The following values are calculated, not measured: maximum shift of a host atom, defect formation energy and outward shift of the neighbours for 18 point defects in crystals that contain cadmium, obtained with PET-MAD-S 1.6 in UPET 0.3.1.

<table>
<tr><th>crystal</th><th>crystal structure</th><th>defect</th><th>max. shift of a host atom (Å)</th><th>defect formation energy (eV)</th><th>mean outward shift of neighbours (Å)</th></tr>
<tr><td>Cd2TeSe</td><td>C222</td><td>Cd vacancy, −3.6% biaxial strain in the (110) plane, cell of 31 atoms</td><td>0.4</td><td>2.45</td><td>-0.28</td></tr>
<tr><td>HgCdTe2</td><td>R3m</td><td>Hg vacancy (site 1 of 2), cell of 31 atoms</td><td>0.3</td><td>1.51</td><td>-0.27</td></tr>
<tr><td>Zn2CdHgS4</td><td>P3m1</td><td>Hg vacancy, cell of 31 atoms</td><td>0.2</td><td>2.45</td><td>-0.21</td></tr>
<tr><td>Cd5Te3Se2</td><td>Cm</td><td>Te vacancy (site 2 of 3), cell of 29 atoms</td><td>0.9</td><td>2.78</td><td>-0.17</td></tr>
<tr><td>CdTe</td><td>zinc blende</td><td>Te vacancy, cell of 31 atoms</td><td>0.9</td><td>2.90</td><td>-0.11</td></tr>
<tr><td>Na2CdSn</td><td>P6_3/mmc</td><td>Cd-on-Na antisite, cell of 32 atoms</td><td>0.3</td><td>0.75</td><td>-0.06</td></tr>
<tr><td>In2CdSe4</td><td>P-42m</td><td>In-on-Cd antisite, cell of 28 atoms</td><td>0.0</td><td>0.01</td><td>-0.04</td></tr>
<tr><td>Al2Cd</td><td>I4/mmm</td><td>Al-on-Cd antisite, cell of 27 atoms</td><td>0.0</td><td>-0.27</td><td>-0.03</td></tr>
<tr><td>Mg2Cd3Ag3</td><td>P-6m2</td><td>Ag-on-Mg antisite (site 2 of 2), cell of 24 atoms</td><td>0.0</td><td>0.37</td><td>-0.01</td></tr>
<tr><td>Zn2CdS3</td><td>P3m1</td><td>Zn vacancy (site 2 of 4), cell of 35 atoms</td><td>0.1</td><td>4.63</td><td>0.01</td></tr>
<tr><td>Be4CdCu</td><td>F-43m</td><td>Cu-on-Be antisite, cell of 24 atoms</td><td>0.0</td><td>-0.27</td><td>0.02</td></tr>
<tr><td>CdSnSb2</td><td>P3m1</td><td>Sb-on-Sn antisite, cell of 36 atoms</td><td>0.1</td><td>0.71</td><td>0.03</td></tr>
<tr><td>Na2CdPb</td><td>F-43m</td><td>Pb-on-Cd antisite, cell of 32 atoms</td><td>0.1</td><td>0.27</td><td>0.07</td></tr>
<tr><td>CaLaCd2</td><td>Heusler</td><td>La-on-Cd antisite, cell of 32 atoms</td><td>0.2</td><td>1.56</td><td>0.10</td></tr>
<tr><td>CdPd5As</td><td>P4/mmm</td><td>Cd-on-As antisite, cell of 28 atoms</td><td>0.1</td><td>1.91</td><td>0.13</td></tr>
<tr><td>CdZnS2</td><td>P6_3mc</td><td>Cd-on-Zn antisite, cell of 32 atoms</td><td>0.2</td><td>0.31</td><td>0.14</td></tr>
<tr><td>Cd4Te2SeS</td><td>Pm</td><td>Te-on-S antisite, cell of 32 atoms</td><td>0.2</td><td>0.33</td><td>0.22</td></tr>
<tr><td>Cd2SeS</td><td>R-3m</td><td>S vacancy, cell of 27 atoms</td><td>0.3</td><td>2.25</td><td>0.26</td></tr>
</table>

- The maximum shift of a host atom and the defect formation energy broadly rise together. Crystals with a larger maximum shift of a host atom mostly also have a higher defect formation energy.
- One departure from the trend: the Hg vacancy in HgCdTe2 has a larger maximum shift of a host atom than the Zn vacancy in Zn2CdS3 (0.3 Å versus 0.1 Å), while its defect formation energy is lower (1.51 eV versus 4.63 eV).
- The Cd-on-Zn antisite in CdZnS2 and the Cd-on-As antisite in CdPd5As do not follow the tendency either. For the Cd-on-Zn antisite in CdZnS2 the maximum shift of a host atom is larger (0.2 Å, as opposed to 0.1 Å for the Cd-on-As antisite in CdPd5As), whereas its defect formation energy is lower, 0.31 eV compared with 1.91 eV.
- For the 3 crystals that contain zinc, the defect formation energy averages 2.46 eV. The remaining crystals average 1.15 eV.

The defects are neutral, and their energies refer to atoms exchanged with the pure elements.